Below are 6 single layers with their energy above the bulk, minimum direct gap and mean nearest-neighbour distance. Every value comes from a PBEsol+D3(BJ) calculation in GPAW.

| crystal | energy above the bulk (J/m²) | minimum direct gap (eV) | mean nearest-neighbour distance (Å) |
|---|---|---|---|
| BeCl2 | 0.296 | 6.259 | 2.237 |
| GaS | 0.442 | 2.785 | 2.338 |
| Al2SeS | 0.421 | 2.640 | 2.372 |
| Ga2SeS | 0.455 | 2.426 | 2.396 |
| GaSe | 0.467 | 2.416 | 2.442 |
| Ga2TeSe | 0.500 | 1.281 | 2.490 |

Without a single exception, sorting by minimum direct gap gives the opposite sequence to sorting by mean nearest-neighbour distance. Of all entries, BeCl2 shows the largest minimum direct gap and Ga2TeSe the smallest minimum direct gap.